The table lists density and mean nearest-neighbour distance for 16 crystals of space group R3m, calculated with SevenNet-0 in SevenNet 0.13.0. Mean atomic masses are taken from the formulas, not from the calculations.

| crystal | mean atomic mass (u) | density (g/cm³) | mean nearest-neighbour distance (Å) |
|---|---|---|---|
| SiC3 | 16 | 3.3 | 1.64 |
| Sc3InBN5 | 33 | 5.3 | 2.15 |
| Sr3VMnO8 | 38 | 4.4 | 1.90 |
| MgZnS2 | 38 | 3.0 | 2.39 |
| Zn3GeO4 | 42 | 5.4 | 2.01 |
| KNbS3 | 46 | 3.1 | 2.51 |
| SiGe | 50 | 3.8 | 2.42 |
| LiSbSeO | 56 | 5.3 | 2.50 |
| NbGe2B | 62 | 6.8 | 2.40 |
| HfTiCN | 63 | 9.5 | 2.21 |
| RuBiO3 | 72 | 8.6 | 2.09 |
| Ti3AlRu8 | 82 | 8.8 | 2.66 |
| MgHgSe2 | 96 | 5.5 | 2.63 |
| Hf2CN | 96 | 10.3 | 2.15 |
| MgSnSb2 | 97 | 4.5 | 2.82 |
| GaInSb2 | 107 | 5.3 | 2.75 |

Mean nearest-neighbour distance: maximum 2.82 Å (MgSnSb2), minimum 1.64 Å (SiC3). As a tendency, mean nearest-neighbour distance is larger in crystals whose mean atomic mass is higher.

Hf2CN and KNbS3 depart from this. The mean atomic mass of Hf2CN is higher (96 u against 46 u), but its mean nearest-neighbour distance is smaller (2.15 Å against 2.51 Å). The mean atomic mass of Hf2CN (96 u) is close to that of MgSnSb2 (97 u). Their mean nearest-neighbour distances differ clearly: 2.15 Å against 2.82 Å.